Work function and mean nearest-neighbour distance of films with (11-20) faces

For each of 13 films with (11-20) faces, work function and mean nearest-neighbour distance are given. These were obtained with PBEsol, run in VASP 6.6.1.

| crystal | crystal structure | film | work function (eV) | mean nearest-neighbour distance (Å) |
|---|---|---|---|---|
| Al3CoCu(11-20) | P3m1 | 8.1 Å | 4.667 | 2.3978 |
| LaGa2(11-20) | – | 8 Å, Ga at the surface | 3.814 | 2.7415 |
| Y2Sc3B10(11-20) | – | 8 Å, Y at the surface | 2.890 | 1.9715 |
| Si13Sn2C5(11-20) | – | 8 Å, Sn at the surface | 4.116 | 2.0208 |
| CrCuS2(11-20) | R3m | 3.5 Å | 4.825 | 2.2178 |
| AuPd(11-20) | R-3m | 9.9 Å | 5.139 | 2.7404 |
| Ga4In6As5P5(11-20) | – | 10 Å, Ga at the surface | 4.854 | 2.5992 |
| Hf2CN(11-20) | R-3m | 4.8 Å | 3.576 | 2.2130 |
| AlAs(11-20) | NiAs type | 9.4 Å | 5.112 | 2.5376 |
| TaN(11-20) | WC type | 5.9 Å | 4.448 | 2.1030 |
| B2SbAs(11-20) | R3m | 5.3 Å | 5.346 | 2.0749 |
| LaGaCu(11-20) | – | 8 Å, Cu at the surface | 3.331 | 2.6247 |
| Al3NiPt(11-20) | P3m1 | 6.2 Å | 4.715 | 2.4488 |

The largest mean nearest-neighbour distance is found for LaGa2(11-20) (2.7415 Å), the smallest for Y2Sc3B10(11-20) (1.9715 Å). The work function and the mean nearest-neighbour distance vary independently of each other in this set, as far as can be seen.